Calculated minimum optical phonon frequency, bulk modulus and Young's modulus for crystals that contain oxygen

The following 9 crystals that contain oxygen were calculated with PBE+D3(BJ). The program was GPAW. The table shows their minimum optical phonon frequency, bulk modulus and Young's modulus.

```
crystal	min. optical phonon at Γ (cm⁻¹)	bulk modulus (GPa)	Young's modulus (GPa)
ScInO3 (P3m1)	83.93	104.10	82.1
CeZrS2O2 (R3m)	88.67	50.04	55.2
ZnO (wurtzite)	87.26	137.13	106.8
Ge2CO2 (I-4m2)	167.59	66.02	121.7
In2BrClO2 (Pmm2)	51.05	32.96	51.2
WMoO4 (Cm)	192.31	105.66	149.7
Au2SO4 (Fddd)	21.77	42.47	29.4
PbO (P4/nmm)	81.20	30.21	33.5
WMoO4 (P-6m2)	24.34	107.30	149.8
```

Among these crystals, the bulk modulus of ZnO is highest, namely 137.13 GPa. That of PbO is lowest, namely 30.21 GPa. Crystals with a higher Young's modulus tend to have a higher bulk modulus as well. The rule is not strict. Compare WMoO4 (Cm) and ZnO. The Young's modulus of WMoO4 (Cm) is higher, at 149.7 GPa against 106.8 GPa. Yet its bulk modulus is lower: 105.66 GPa against 137.13 GPa.